This table holds the maximum atomic spin moment and gap between filled and empty levels of 14 point defects in crystals that contain potassium. All values were computed in CP2K at the PBE level. These values rest on structures relaxed earlier with r2SCAN.

| crystal | crystal structure | defect | max. spin moment of an atom (μB) | gap between filled and empty levels (eV) |
|---|---|---|---|---|
| KAuS | Cmcm | Bi-doped, cell of 24 atoms | 0.895 | 0.27 |
| KSn2Cl5 | I4/mcm | 25% In | 0.616 | 0.30 |
| K3TaNb2O9 | Cm | 11.1% N | 0.865 | 0.00 |
| KNaSe | half-Heusler | P-doped, cell of 24 atoms | 0.877 | 0.00 |
| KTaO3 | cubic perovskite | Ta vacancy, cell of 34 atoms | 0.667 | 0.00 |
| CsRbKCrF6 | F-43m | Cs-on-Rb antisite, cell of 40 atoms | 3.006 | 2.67 |
| KNaCl2 | P4/mmm | Se-doped, cell of 32 atoms | 0.926 | 0.43 |
| K2MnS2 | Ibam | 25% As | 4.453 | 0.00 |
| KNbO3 | R3m | Ti-doped, cell of 35 atoms | 0.098 | 0.00 |
| K2WO4 | C2/m | W vacancy, cell of 27 atoms | 1.575 | 2.12 |
| K2MoO4 | spinel | 25% V | 0.289 | 0.08 |
| KNa4Cl5 | R-3m | Cd-doped, cell of 30 atoms | 0.795 | 0.16 |
| K2NaAlF6 | Fm-3m | Pb-doped, cell of 40 atoms | 0.798 | 0.00 |
| KClO3 | P2_1/m | Se-doped, cell of 40 atoms | 0.251 | 0.95 |

In this table the gap between filled and empty levels and the maximum atomic spin moment show no clear relation.